## Calculated volume per atom, net spin moment per atom and formation energy for crystals that contain manganese

Calculated here with PBE in VASP 6.6.1: volume per atom, net spin moment per atom and formation energy of 14 crystals that contain manganese, one row per crystal. The mean atomic mass is not a calculated result but follows directly from the formula.

| crystal | structure | volume per atom (Å³) | net moment per atom (μB) | mean atomic mass (u) | formation energy (eV/atom) |
|---|---|---|---|---|---|
| Mn3AlAu2 | Fd-3m | 16.8 | 1.959 | 97.62 | 0.027 |
| Mn3GaFe3Ge | P4mm | 12.1 | 1.485 | 59.34 | −0.083 |
| MnFeCoNi | P2/m | 11.1 | 1.395 | 57.10 | 0.098 |
| Mn4As2P | Cmcm | 13.6 | 1.295 | 57.22 | −0.274 |
| Mn3Ni9Ge4 | P4/mmm | 11.9 | 0.759 | 61.47 | −0.206 |
| MnSnSe3 | R3 | 24.8 | 0.695 | 82.11 | −0.378 |
| Hf6Mn16Ge7 | Fm-3m | 14.2 | 0.491 | 84.77 | −0.282 |
| Sc2MnRh5C2 | P4/mbm | 13.2 | 0.444 | 68.34 | −0.340 |
| Sc2Mn4Al3C3 | Cmcm | 12.1 | 0.000 | 35.55 | −0.422 |
| La2MnGa2Co | P4/nmm | 22.1 | 0.000 | 88.52 | −0.351 |
| Y4MnFe2B6 | R-3m | 14.1 | 0.000 | 45.16 | −0.419 |
| Zr3MnNi2Ge6 | Immm | 15.8 | 0.000 | 73.48 | −0.563 |
| Mg2MnGa3 | Cmcm | 16.9 | 0.000 | 52.12 | −0.168 |
| HfMn4P2 | Pmn2_1 | 12.2 | 0.000 | 65.74 | −0.713 |

On the whole, net spin moment per atom and formation energy rise together. Where the net spin moment per atom is larger, the formation energy is mostly higher too. Compared with Mg2MnGa3, MnSnSe3 has a larger net spin moment per atom, 0.695 μB against 0.000 μB, and nevertheless a lower formation energy, −0.378 eV/atom against −0.168 eV/atom.